The minimum direct gaps of 7 crystals that contain vanadium in this table come from revTPSS calculations in VASP 6.6.1. The structures used here are PBE relaxations. The mean atomic mass follows directly from the composition and was not calculated.

| crystal | mean atomic mass (u) | minimum direct gap (eV) |
|---|---|---|
| VFeSb (half-Heusler) | 76.18 | 1.07 |
| Sr2VIrO6 (I4/m) | 51.44 | 0.27 |
| LuVN2F2 (P-4m2) | 48.65 | 0.58 |
| VGaC2 (P6_3mc) | 36.17 | 0.75 |
| VGaO4 (I-4m2) | 30.78 | 0.87 |
| VCrO3 (R32) | 30.19 | 0.15 |
| VAlO4 (I-4m2) | 23.65 | 0.80 |

The mean atomic mass does not follow the minimum direct gap in any clear way here. Mean minimum direct gap: 0.52 eV for the 4 crystals that contain oxygen, 0.80 eV for the rest. Of all crystals here, VFeSb has the largest minimum direct gap and VCrO3 the smallest.